Computed density, maximum atomic spin moment and mean nearest-neighbour distance of crystals of space group I4/mmm that contain oxygen

Calculations with PBEsol in VASP 6.6.1 gave the density, maximum atomic spin moment and mean nearest-neighbour distance shown here. The table contains 10 crystals of space group I4/mmm that contain oxygen. The mean atomic mass is not a result of the calculations. It follows from the formula.

\begin{tabular}{lrrrr}
\hline
crystal & density (g/cm³) & max. spin moment of an atom (μB) & mean atomic mass (u) & mean nearest-neighbour distance (Å) \\
\hline
Gd2YO2 & 5.9 & 6.785 & 87.08 & 2.5651 \\
Gd2Bi4IClO8 & 8.5 & 6.776 & 90.05 & 2.4124 \\
FeO & 6.2 & 3.460 & 35.92 & 2.0748 \\
Ba2Fe2S2OF2 & 5.4 & 3.294 & 56.05 & 2.4023 \\
La2MnO4 & 7.1 & 3.182 & 56.68 & 2.1313 \\
Sr2Fe2S2OF2 & 4.9 & 2.913 & 45.01 & 2.3048 \\
Sr3Rh2O7 & 6.3 & 0.599 & 48.39 & 2.1055 \\
Ba2CuWO6 & 7.8 & 0.549 & 61.80 & 2.1313 \\
Na2CuO2 & 3.4 & 0.363 & 28.30 & 1.9866 \\
Ba2Zr2Ni3O8 & 6.2 & 0.175 & 50.75 & 2.0934 \\
\hline
\end{tabular}

As a rule, a higher mean atomic mass comes with a larger mean nearest-neighbour distance. The trend is clear but not strict. Ba2CuWO6 and Ba2Fe2S2OF2 form an exception. The mean atomic mass of Ba2CuWO6 is 61.80 u, against 56.05 u for Ba2Fe2S2OF2. The mean nearest-neighbour distance of Ba2CuWO6 is 2.1313 Å, which is smaller than the 2.4023 Å of Ba2Fe2S2OF2. Ba2Zr2Ni3O8 is a further exception. Its mean atomic mass is higher than that of Sr2Fe2S2OF2, at 50.75 u against 45.01 u. Its mean nearest-neighbour distance is nevertheless smaller, at 2.0934 Å against 2.3048 Å.